## Survey of effective electron mass and mean nearest-neighbour distance across crystals that contain gallium

For 12 crystals that contain gallium, the effective electron mass and mean nearest-neighbour distance were calculated with rSCAN using VASP, and the results are collected in the table below.

| crystal | electron mass (mₑ) | mean nearest-neighbour distance (Å) |
|---|---|---|
| Al2GaInSb4 (R3m) | 0.050 | 2.686 |
| GaHO2 (Pnma) | 0.310 | 1.391 |
| GaInBi2O6 (P-6m2) | 0.401 | 2.091 |
| GaAlSb2 (P-4m2) | 0.125 | 2.666 |
| AlGa2As3 (Imm2) | 0.080 | 2.454 |
| VGaO4 (Cmmm) | 0.822 | 1.874 |
| ScGaIn2N4 (Pm) | 0.190 | 2.039 |
| AlGa2N3 (Imm2) | 0.229 | 1.905 |
| AlGa2Sb3 (Imm2) | 0.049 | 2.659 |
| GaAs (wurtzite) | 0.052 | 2.453 |
| Mg2Sc2GaInC4 (I-42m) | 0.260 | 2.226 |
| Sc2GaInO6 (P-6m2) | 0.425 | 2.032 |

- As a rule, though not without exceptions, the crystals with a larger effective electron mass are those with a smaller mean nearest-neighbour distance.
- One departure from the trend involves GaInBi2O6 and AlGa2N3. The effective electron mass is 0.401 mₑ for GaInBi2O6 and 0.229 mₑ for AlGa2N3, whereas the mean nearest-neighbour distance is 2.091 Å and 1.905 Å respectively, so the mean nearest-neighbour distance of GaInBi2O6 is larger despite its larger effective electron mass.
- Likewise, GaAlSb2 has a larger effective electron mass than GaAs (0.125 mₑ and 0.052 mₑ respectively), whereas its mean nearest-neighbour distance, at 2.666 Å, is larger than that of GaAs, at 2.453 Å.
- In terms of mean nearest-neighbour distance, Al2GaInSb4 (2.686 Å) and GaHO2 (1.391 Å) mark the two ends of the range.